What follows are the calculated density and volume per atom of 8 crystals of space group I4/mmm. The method was CHGNet 0.3.0, and the program was the chgnet package. Unlike the other columns, the mean atomic mass is not a calculated value. It is read off the formula.

```
crystal  density (g/cm³)  mean atomic mass (u)  volume per atom (Å³)
Cu2Ir             13.540                   106                 13.05
Ru                11.841                   101                 14.17
MnFe4              8.604                    56                 10.74
Sr2IrO4            7.166                    62                 14.28
Sr2SnO4            5.529                    51                 15.36
Ta2O5              5.463                    63                 19.19
Nb2O5              3.218                    38                 19.60
V2O5               2.710                    26                 15.92
```

The volume per atom is largest for Nb2O5 (19.60 Å³) and smallest for MnFe4 (10.74 Å³). Look down the table, and a pattern appears. A larger volume per atom generally goes with a lower density. Compare Cu2Ir with MnFe4. The volume per atom is 13.05 Å³ for Cu2Ir and 10.74 Å³ for MnFe4. The density is 13.540 g/cm³ for Cu2Ir and 8.604 g/cm³ for MnFe4. So Cu2Ir has the larger volume per atom but the higher density. In Cu2Ir, each atom has more room than in MnFe4. Still, Cu2Ir is the denser crystal. Its atoms average 106 u, compared with 56 u for MnFe4. The extra mass per atom outweighs the extra volume. Moving one element down its group yields the series V2O5 15.92 Å³, Nb2O5 19.60 Å³, Ta2O5 19.19 Å³. The volume per atom changes direction somewhere along it. Crystals that contain oxygen number 5 here. They have a mean volume per atom of 16.87 Å³, while the others have one of 12.65 Å³.